**Formation energy, minimum optical phonon frequency and Young's modulus for crystals that contain indium**

This table gives the formation energy, minimum optical phonon frequency and Young's modulus of 11 crystals that contain indium. Every value was computed with PET-OMat-S+D3(BJ) using UPET.

\begin{tabular}{lrrrr}
\hline
crystal & structure & formation energy (eV/atom) & min. optical phonon at Γ (cm⁻¹) & Young's modulus (GPa) \\
\hline
In4SeS3 & P3m1 & -0.571 & 20 & 39.60 \\
In8Te2Se3S3 & Cm & -0.459 & 27 & 31.93 \\
Ga3In3Te4Se2 & Cm & -0.345 & 34 & 32.67 \\
In3AsP2 & Pmm2 & -0.175 & 42 & 73.92 \\
Al2Ga2InP5 & R3m & -0.410 & 46 & 109.75 \\
InSbTe2S & R3m & -0.228 & 48 & 18.86 \\
YIn5N6 & P-3m1 & -0.230 & 60 & 230.90 \\
Y2In3N5 & R-3m & -0.716 & 71 & 226.23 \\
Sc2AlIn2N5 & R3m & -1.012 & 92 & 304.21 \\
Sc2GaIn2N5 & Cm & -0.785 & 118 & 265.12 \\
YSc3InN5 & Cm & -1.607 & 127 & 298.42 \\
\hline
\end{tabular}

Among all entries, In3AsP2 shows the highest formation energy (−0.175 eV/atom) and YSc3InN5 the lowest (−1.607 eV/atom). As a rule, though not always, the entries with a higher formation energy show a lower Young's modulus. Consider YIn5N6 and In4SeS3. Although the formation energy of YIn5N6 is higher (−0.230 eV/atom against −0.571 eV/atom), its Young's modulus is higher: 230.90 GPa against 39.60 GPa. Close in formation energy, at −0.228 eV/atom and −0.230 eV/atom, the crystals InSbTe2S and YIn5N6 still differ markedly in Young's modulus, with 18.86 GPa and 230.90 GPa. Averaged over the 3 crystals that contain scandium, the formation energy is −1.135 eV/atom. For the rest, it is −0.392 eV/atom.